The density of states near the Fermi level and net spin moment per atom of 14 films with (100) faces were calculated with r2SCAN, using VASP, and are collected in the table. Before these calculations, the structures were relaxed with PBE.

<table>
<tr><th>crystal</th><th>crystal structure</th><th>film</th><th>DOS within 0.2 eV of the Fermi level (states/eV per atom)</th><th>net moment per atom (μB)</th></tr>
<tr><td>CrP(100)</td><td>Pnma</td><td>8.0 Å</td><td>0.6</td><td>0.7</td></tr>
<tr><td>Al2Co3Ge(100)</td><td>–</td><td>8 Å, Ge at the surface</td><td>0.6</td><td>0.7</td></tr>
<tr><td>CaMnBi2(100)</td><td>P4/nmm</td><td>9.1 Å</td><td>0.5</td><td>1.0</td></tr>
<tr><td>TiWO4(100)</td><td>Imm2</td><td>8.0 Å</td><td>0.2</td><td>0.3</td></tr>
<tr><td>Co2NiIr(100)</td><td>–</td><td>10 Å, Co at the surface</td><td>1.0</td><td>1.3</td></tr>
<tr><td>Ni4Pt3(100)</td><td>C2/m</td><td>10.7 Å</td><td>0.8</td><td>0.7</td></tr>
<tr><td>CaTiBePb2(100)</td><td>P4/nmm</td><td>9.0 Å</td><td>0.3</td><td>0.0</td></tr>
<tr><td>Co2Cu4Ag(100)</td><td>C2/m</td><td>15.8 Å</td><td>0.5</td><td>0.5</td></tr>
<tr><td>YMnAs2(100)</td><td>P4/nmm</td><td>3.9 Å</td><td>0.6</td><td>0.9</td></tr>
<tr><td>LiFeAs(100)</td><td>P4/nmm</td><td>3.8 Å</td><td>0.5</td><td>0.8</td></tr>
<tr><td>Fe2SiGe(100)</td><td>P2_1</td><td>13.7 Å</td><td>0.7</td><td>0.9</td></tr>
<tr><td>VAl3(100)</td><td>I4/mmm</td><td>5.7 Å</td><td>0.5</td><td>0.2</td></tr>
<tr><td>FeNi2(100)</td><td>I4/mmm</td><td>3.8 Å</td><td>0.9</td><td>1.6</td></tr>
<tr><td>Al3Co5Cu5Sn2(100)</td><td>–</td><td>7 Å, Sn at the surface</td><td>0.6</td><td>0.5</td></tr>
</table>

There is a general tendency for the net spin moment per atom to increase with the density of states near the Fermi level. The tendency does not hold for Ni4Pt3(100) and CaMnBi2(100). Although Ni4Pt3(100) has the higher density of states near the Fermi level of the two (0.8 states/eV per atom, 0.5 states/eV per atom), its net spin moment per atom of 0.7 μB is smaller than the 1.0 μB of CaMnBi2(100). At 1.6 μB, the net spin moment per atom of FeNi2(100) is the largest in the table. That of CaTiBePb2(100), 0.0 μB, is the smallest.